Computed values for crystals of space group R3m: band gaps

The table lists the band gaps of 11 crystals of space group R3m, calculated with r2SCAN in VASP 6.6.1. These calculations use structures that had already been relaxed with PBEsol. Unlike the other columns, the mean atomic mass comes from the formula alone and was not calculated.

```
crystal     mean atomic mass (u)  band gap (eV)
CrCdTe2                      105            0.0
Al2Cd4AgIr                   100            0.0
Ge2TeSe                       88            0.5
KVTe2                         86            0.0
Ga4InAs5                      77            0.4
ZnSnSeS                       74            0.6
Ge9C                          67            0.0
TiTaCN                        64            0.0
YAgSO                         61            1.4
Al2In3P5                      55            1.5
MgGa4CdO8                     39            2.0
```

As a tendency, a larger band gap goes with a lower mean atomic mass. A few crystals may depart from it. The trend does not hold for Ge2TeSe and Ge9C. Although Ge2TeSe has the larger band gap, 0.5 eV compared with 0.0 eV, its mean atomic mass of 88 u is higher than that of Ge9C, 67 u. Another case is Ga4InAs5 against TiTaCN. With 0.4 eV, Ga4InAs5 has a larger band gap than TiTaCN, which has 0.0 eV. Even so, the mean atomic mass of Ga4InAs5, 77 u, is higher than that of TiTaCN, 64 u.